For each of 9 crystals that contain nickel, the workflow calculated the degree of spin polarisation near the Fermi level and density with r2SCAN, using VASP 6.6.1. The results are collected in the following table.

<table>
<tr><th>crystal</th><th>structure</th><th>degree of spin polarisation (%)</th><th>density (g/cm³)</th></tr>
<tr><td>CoNi2Pt3Si3</td><td>I-4m2</td><td>17.72</td><td>10.84</td></tr>
<tr><td>InNi3Cu3Sn</td><td>Pmm2</td><td>34.69</td><td>8.33</td></tr>
<tr><td>NiPt2</td><td>fluorite</td><td>37.45</td><td>15.91</td></tr>
<tr><td>Fe2Ni</td><td>cubic Laves</td><td>50.67</td><td>7.86</td></tr>
<tr><td>FeNi6Pd</td><td>P4/mmm</td><td>67.45</td><td>9.45</td></tr>
<tr><td>Co3Ni2Pt2</td><td>I4/mmm</td><td>68.23</td><td>13.30</td></tr>
<tr><td>CoNi2</td><td>CdI2 type</td><td>72.90</td><td>9.24</td></tr>
<tr><td>Fe3NiPdPt</td><td>P4mm</td><td>74.21</td><td>11.05</td></tr>
<tr><td>TmNiSb</td><td>half-Heusler</td><td>93.40</td><td>9.28</td></tr>
</table>

Of the crystals in the table, NiPt2 has the highest density, at 15.91 g/cm³, and Fe2Ni the lowest density, at 7.86 g/cm³. In this table, degree of spin polarisation near the Fermi level and density show no clear relation to each other.

Averaged over the 4 crystals that contain platinum, the density is 12.78 g/cm³. For the rest of the table the mean is 8.83 g/cm³. A similar degree of spin polarisation near the Fermi level, 67.45 % for FeNi6Pd and 68.23 % for Co3Ni2Pt2, does not lead to a similar density here: the values are 9.45 g/cm³ and 13.30 g/cm³. It should be kept in mind that these results do not show whether the crystals can all be made, as some are purely theoretical.